### Computed effective electron mass and minimum direct gap for crystals that contain zinc

Below are 10 crystals that contain zinc with their effective electron mass and minimum direct gap. The values come from calculations with LDA, run in Quantum ESPRESSO 7.5. The geometries come from an earlier relaxation with PBE. The mean atomic mass needs no calculation. The formula alone fixes it.

| crystal | structure | mean atomic mass (u) | electron mass (mₑ) | minimum direct gap (eV) |
|---|---|---|---|---|
| MgZnAl4O8 | F-43m | 23.26 | 0.36 | 4.2 |
| ZnSO4 | F-43m | 26.91 | 0.51 | 4.2 |
| MgZn2CdO4 | P3m1 | 41.43 | 0.15 | 0.5 |
| ZnBeCdS3 | P3m1 | 47.16 | 0.18 | 1.5 |
| MgZnCdS3 | P3m1 | 49.71 | 0.15 | 1.4 |
| CaZnCdS3 | P3m1 | 52.34 | 0.16 | 1.3 |
| ZnCdSeS | Pmm2 | 72.21 | 0.08 | 0.6 |
| Zn4TeSe3 | P-43m | 78.25 | 0.06 | 0.7 |
| MgZn2CdTe4 | Cm | 97.23 | 0.08 | 0.9 |
| ZnPbTeSe | R3m | 119.79 | 0.44 | 1.3 |

The effective electron mass and the minimum direct gap tend to go together. A larger effective electron mass usually comes with a larger minimum direct gap. Compare MgZn2CdO4 and Zn4TeSe3. The effective electron mass is larger for MgZn2CdO4 (0.15 mₑ) than for Zn4TeSe3 (0.06 mₑ). The minimum direct gap is smaller for MgZn2CdO4 (0.5 eV) than for Zn4TeSe3 (0.7 eV).

Averaged over the 6 crystals that contain cadmium, the effective electron mass is 0.13 mₑ. For the others it is 0.34 mₑ. The effective electron mass is largest for ZnSO4 (0.51 mₑ) and smallest for Zn4TeSe3 (0.06 mₑ).

Whether every crystal here can be made is not shown by such calculations. Some exist only on paper.